# Results: ionisation energy, minimum direct gap and electron affinity of films with (010) faces

The values of ionisation energy, minimum direct gap and electron affinity shown here for 16 films with (010) faces come from TPSS calculations carried out in VASP 6.6.1. For the structures, we used geometries relaxed with PBEsol.

| crystal | crystal structure | film | ionisation energy (eV) | minimum direct gap (eV) | electron affinity (eV) |
|---|---|---|---|---|---|
| AlBN2(010) | Pmc2_1 | 5.0 Å | 5.113 | 1.99 | 3.147 |
| LaYSc2O6(010) | Cm | 6.9 Å | 4.400 | 2.91 | 1.536 |
| Al4Sb3As(010) | Cm | 10.7 Å | 4.975 | 0.90 | 4.426 |
| AlGa2In2P5(010) | Imm2 | 7.9 Å | 5.277 | 1.57 | 4.101 |
| SnSiO4(010) | Cmmm | 16.1 Å | 7.132 | 1.72 | 5.511 |
| GeSe2(010) | Fdd2 | 15.7 Å | 5.873 | 1.53 | 4.353 |
| In3As2P(010) | Imm2 | 19.2 Å | 4.902 | 0.68 | 4.222 |
| Al3AsP2(010) | Imm2 | 5.9 Å | 5.388 | 0.65 | 5.152 |
| Ge2TeS(010) | Cm | 8.0 Å | 4.824 | 0.91 | 4.003 |
| HfO2(010) | P2_1/c | 10.3 Å | 3.529 | 1.97 | 1.563 |
| MgZn3SeS3(010) | Cm | 3.9 Å | 6.327 | 3.39 | 2.938 |
| BiSbTe2Se(010) | Cm | 4.3 Å | 4.804 | 1.31 | 3.497 |
| Y2HfGeO7(010) | Cm | 4.6 Å | 4.898 | 3.49 | 1.530 |
| HfTiO4(010) | P2_12_12 | 5.1 Å | 6.740 | 3.15 | 3.589 |
| TiSiN2O(010) | Cc | 8.7 Å | 5.082 | 1.83 | 3.253 |
| Ga3InSbAs3(010) | Cm | 10.4 Å | 4.809 | 0.81 | 4.119 |

Y2HfGeO7(010) has the largest minimum direct gap in the table, at 3.49 eV, while Al3AsP2(010) has the smallest minimum direct gap, at 0.65 eV. On the whole, crystals with a larger minimum direct gap have a smaller electron affinity, though the trend is not strict. One exception is SnSiO4(010) against Ga3InSbAs3(010): SnSiO4(010) has the larger minimum direct gap (1.72 eV against 0.81 eV), yet its electron affinity is larger, at 5.511 eV compared with 4.119 eV. Another counter-example: although HfTiO4(010) has a larger minimum direct gap than HfO2(010) (3.15 eV and 1.97 eV respectively), its electron affinity is larger, at 3.589 eV compared with 1.563 eV. The mean minimum direct gap is 0.76 eV for the 4 crystals that contain arsenic and 2.15 eV for all the others.